Table: density of states at the Fermi level, mean nearest-neighbour distance and density of states near the Fermi level of crystals of three elements

The table lists the density of states at the Fermi level, mean nearest-neighbour distance and density of states near the Fermi level of 11 crystals of three elements, calculated with LDA in VASP.

| crystal | structure | DOS at the Fermi level (states/eV per atom) | mean nearest-neighbour distance (Å) | DOS within 0.2 eV of the Fermi level (states/eV per atom) |
|---|---|---|---|---|
| TiNbO4 | P-4m2 | 0.91 | 1.9584 | 0.788 |
| SrNbO3 | cubic perovskite | 0.23 | 2.1597 | 0.233 |
| TaNbC | P3m1 | 0.29 | 2.1694 | 0.331 |
| ZrNbN2 | P4/mmm | 0.41 | 2.2207 | 0.437 |
| CoNi2Si6 | Immm | 0.14 | 2.2907 | 0.141 |
| Zr2CN | P4/mmm | 0.24 | 2.2938 | 0.250 |
| SiGe2Sn | P3m1 | 0.09 | 2.4747 | 0.065 |
| Al2CoRu | P4/mmm | 0.57 | 2.4854 | 0.572 |
| Al2NiRu | P4/mmm | 0.34 | 2.5138 | 0.238 |
| Fe3RuSn4 | R3 | 0.87 | 2.5785 | 0.936 |
| BaRu2As2 | I4/mmm | 0.32 | 2.6002 | 0.334 |

The density of states at the Fermi level ranges from 0.09 states/eV per atom for SiGe2Sn to 0.91 states/eV per atom for TiNbO4. The density of states at the Fermi level mostly increases along with the density of states near the Fermi level, with some exceptions. TaNbC is an exception to this: its density of states near the Fermi level is higher than that of Al2NiRu (0.331 states/eV per atom against 0.238 states/eV per atom), yet its density of states at the Fermi level is lower (0.29 states/eV per atom against 0.34 states/eV per atom).